Calculated with PET-MAD-S 1.6+D3(BJ) in UPET 0.3.1, the volume per atom, formation energy, density and lattice parameter c of 6 crystals of space group I-42d that contain tellurium are summarized in the following table.

<table>
<tr><th>crystal</th><th>volume per atom (Å³)</th><th>formation energy (eV/atom)</th><th>density (g/cm³)</th><th>c (Å)</th></tr>
<tr><td>MgCdTe2</td><td>33.7</td><td>−0.8087</td><td>4.823</td><td>12.924</td></tr>
<tr><td>AgInTe2</td><td>33.4</td><td>−0.3404</td><td>5.938</td><td>12.671</td></tr>
<tr><td>ZnCdTe2</td><td>31.1</td><td>−0.5525</td><td>5.787</td><td>12.441</td></tr>
<tr><td>GaAgTe2</td><td>30.2</td><td>−0.3212</td><td>5.950</td><td>12.032</td></tr>
<tr><td>AlAgTe2</td><td>30.1</td><td>−0.4108</td><td>5.376</td><td>11.984</td></tr>
<tr><td>LiGaTe2</td><td>29.2</td><td>−0.7499</td><td>4.724</td><td>11.780</td></tr>
</table>

When ranked by volume per atom, the crystals appear in precisely the order they take when ranked by lattice parameter c.